# Calculated volume per atom, lattice parameter c and elastic constant C33 of crystals with the rutile structure that contain oxygen

Calculations with PET-OMAD-S in UPET gave the volume per atom, lattice parameter c and elastic constant C33 of 11 crystals with the rutile structure that contain oxygen, which the table reports.

```
crystal	volume per atom (Å³)	c (Å)	C33 (GPa)
K2O	25.192	4.1775	62
SnO2	12.180	3.2121	387
HfO2	12.375	3.2014	463
TiO2	10.316	2.9373	473
WO2	10.980	2.6748	500
GeO2	9.418	2.8839	529
RhO2	10.253	3.0784	536
RuO2	10.292	3.1006	575
OsO2	10.514	3.1828	619
IrO2	10.524	3.1536	624
SiO2	7.864	2.6806	687
```

Ordering the crystals by volume per atom shows that the elastic constant C33 is generally lower where the volume per atom is larger. Compared with GeO2, IrO2 has a larger volume per atom (10.524 Å³ against 9.418 Å³) but an elastic constant C33 that is higher (624 GPa against 529 GPa). This pair runs against the tendency.

OsO2 and RhO2 form another exception. Of the two, OsO2 has the larger volume per atom, 10.514 Å³ against 10.253 Å³, but its elastic constant C33 of 619 GPa is higher than the 536 GPa of RhO2. The volume per atom ranges from 7.864 Å³ for SiO2 to 25.192 Å³ for K2O.